### Table of net spin moment per atom, degree of spin polarisation near the Fermi level and density of states near the Fermi level for crystals that contain ruthenium

Below are the net spin moment per atom, degree of spin polarisation near the Fermi level and density of states near the Fermi level of 7 crystals that contain ruthenium, all computed with LDA using Quantum ESPRESSO. Structures come from an earlier relaxation with r2SCAN.

```
crystal,structure,net moment per atom (μB),degree of spin polarisation (%),DOS within 0.2 eV of the Fermi level (states/eV per atom)
CoRu,CsCl type,0.88,46.8,2.1
RuBiO3,cubic perovskite,0.16,27.3,0.8
Hf2Ru3N5,I4/mmm,0.11,2.6,0.7
Sr2NbRuO6,P4/mmm,0.10,13.5,0.3
Ba2NbRuO6,P4/mmm,0.06,4.6,0.4
Ba2HfRuO6,P4/mmm,0.05,6.2,0.5
Ba2TaRuO6,P4/mmm,0.04,5.2,0.4
```

The highest density of states near the Fermi level belongs to CoRu at 2.1 states/eV per atom, the lowest density of states near the Fermi level to Sr2NbRuO6 at 0.3 states/eV per atom. Density of states near the Fermi level and net spin moment per atom mostly rise together: a higher density of states near the Fermi level usually means a larger net spin moment per atom. Ba2HfRuO6 goes against this: its density of states near the Fermi level is higher than that of Sr2NbRuO6 (0.5 states/eV per atom against 0.3 states/eV per atom), yet its net spin moment per atom is smaller (0.05 μB against 0.10 μB). Crystals that contain barium (3 in the table) average 0.4 states/eV per atom in density of states near the Fermi level, the rest 1.0 states/eV per atom.